**Point defects in crystals that contain oxygen compared by maximum shift of a host atom and outward shift of the neighbours**

Unnamed-code calculations with rVV10 gave the maximum shift of a host atom and outward shift of the neighbours of the 9 point defects in crystals that contain oxygen in the table.

| crystal | crystal structure | defect | max. shift of a host atom (Å) | mean outward shift of neighbours (Å) |
|---|---|---|---|---|
| GeSnO2 | P4/nmm | Ge vacancy, cell of 31 atoms | 0.247 | 0.24 |
| MgH2O2 | P-3m1 | Mg vacancy, cell of 44 atoms | 0.289 | 0.28 |
| SbBr3O | C2/m | Br vacancy (site 2 of 3), cell of 29 atoms | 0.357 | -0.08 |
| HgO | Pnma | O vacancy, cell of 31 atoms | 0.386 | -0.28 |
| GeSnO4 | P-3m1 | Sn vacancy, cell of 23 atoms | 0.469 | -0.01 |
| Bi2SeO5 | Aem2 | Bi vacancy (site 2 of 3), cell of 31 atoms | 0.756 | -0.04 |
| AgCNO | Cmcm | N-on-C antisite, cell of 32 atoms | 0.805 | -0.54 |
| MoO3 | P2_1/m | Mo vacancy, cell of 31 atoms | 1.524 | -0.56 |
| CrO3 | Ama2 | O vacancy (site 3 of 3), cell of 31 atoms | 1.890 | -0.47 |

In this table, a larger maximum shift of a host atom usually comes with a smaller outward shift of the neighbours. Not every pair fits. Although the maximum shift of a host atom of the Sn vacancy in GeSnO4 is larger than that of the Br vacancy in SbBr3O (0.469 Å, 0.357 Å), its outward shift of the neighbours, -0.01 Å, is larger than the -0.08 Å of the Br vacancy in SbBr3O.